For 10 crystals of space group C2/c, the volumes per atom listed in the table are results of calculations carried out with VASP 6.6.1 at the PBE level. The mean atomic mass given in the table is not a calculated result but follows directly from the chemical formula.

```
crystal    volume per atom (Å³)  mean atomic mass (u)
TaNbW2                     17.0                 160.4
Mn2Ga7Pb3                  20.5                 101.6
Pr2AlCo2                   20.3                  85.3
Sr2CdNi2                   23.9                  81.0
Cs4SnO4                    27.5                  79.4
PrFe4P6                    14.1                  50.0
Mn2MoP12                   14.6                  38.5
Li2TaNbO6                  12.5                  38.4
Al2Ni                      13.5                  37.6
MgP2O6                     11.7                  20.2
```

The volume per atom spans the range from 11.7 Å³ for MgP2O6 to 27.5 Å³ for Cs4SnO4. In most of these crystals a larger volume per atom is matched by a higher mean atomic mass, although this holds as a tendency rather than a rule. One departure from the trend concerns Cs4SnO4 and TaNbW2. Although the volume per atom of Cs4SnO4 is larger, at 27.5 Å³ compared with 17.0 Å³, its mean atomic mass is lower, 79.4 u against 160.4 u. The 3 crystals that contain phosphorus have a mean volume per atom of 13.5 Å³, compared with 19.3 Å³ for the remainder.